**Calculated surface energy, electron affinity and ionisation energy of films that contain titanium**

Below we give the surface energy, electron affinity and ionisation energy for 13 films that contain titanium, as calculated with r2SCAN in GPAW 26.7.0.

| crystal | crystal structure | film | surface energy (J/m²) | electron affinity (eV) | ionisation energy (eV) |
|---|---|---|---|---|---|
| SrCaTi2O6(100) | I-42m | 10.8 Å | 1.1 | 3.5 | 6.522 |
| HfTiO4(010) | P2_12_12 | 10.1 Å | 1.4 | 3.8 | 7.029 |
| ZrTiPt2Si2(100) | Pmn2_1 | 3.8 Å | 2.2 | 4.3 | 4.361 |
| ZrHfTi2O8(100) | Imm2 | 10.1 Å | 1.1 | 5.3 | 7.408 |
| TiCoSb(110) | half-Heusler | 8.3 Å | 1.9 | 4.1 | 4.417 |
| HfTiSe4(010) | P2_1/m | 7.7 Å | 0.4 | 5.2 | 6.245 |
| MgTi2O5(001) | Cmcm | 10.0 Å | 1.4 | 3.6 | 6.348 |
| MgTiO3(001) | C2/m | 12.7 Å | 0.7 | 3.5 | 6.847 |
| TiO2(110) | rutile | 9.7 Å | 1.0 | 5.9 | 7.705 |
| Sr2TiSnO6(100) | P4/mbm | 11.3 Å | 1.2 | 3.6 | 6.530 |
| ZrTiO4(100) | Pmma | 7.8 Å | 0.9 | 4.1 | 6.952 |
| Zr2HfTiO8(010) | Cmmm | 6.8 Å | 0.8 | 3.8 | 7.641 |
| TiRhAs(110) | half-Heusler | 8.2 Å | 1.8 | 4.0 | 4.179 |

The entries do not reveal a consistent dependence of the ionisation energy on the electron affinity.